# Values of distance to the site's neighbours and change in volume per atom across point defects in crystals that contain antimony

Below are calculated distance to the site's neighbours and change in volume per atom for 11 point defects in crystals that contain antimony. The method throughout is PET-OMat-S, and the code is UPET.

| crystal | crystal structure | defect | mean distance to neighbours (Å) | change in volume (%) |
|---|---|---|---|---|
| Li3Sb | Fm-3m | 8.33% Pb | 2.9728 | 9.2 |
| CoSb3 | Im-3 | 25% Ru | 2.6102 | 2.1 |
| GaAlSb2 | R3m | Sn-doped, cell of 28 atoms | 2.8603 | 1.9 |
| Na3SbO4 | P2/c | 6.25% N | 2.0293 | 1.0 |
| Al2GaInSb4 | Cm | 6.25% Te | 2.8586 | 0.6 |
| AlGaSbP | R3m | Mg-doped, cell of 28 atoms | 2.6555 | 0.3 |
| GaSb | zinc blende | V-doped, cell of 32 atoms | 2.6700 | 0.0 |
| MgCuSb | half-Heusler | 25% Ag | 2.7022 | -0.3 |
| Al2GaSb3 | P3m1 | 12.5% Zn | 2.6496 | -0.4 |
| Ti3Sb | Pm-3n | 12.5% Ga | 2.8505 | -0.9 |
| AlIn2Sb2As | P3m1 | 25% Si | 2.6501 | -3.3 |

Do not look for a trend between the distance to the site's neighbours and the change in volume per atom here, because the table does not show one. Of all the entries, Li3Sb with 8.33% Pb has the largest distance to the site's neighbours, at 2.9728 Å, and Na3SbO4 with 6.25% N has the smallest, at 2.0293 Å.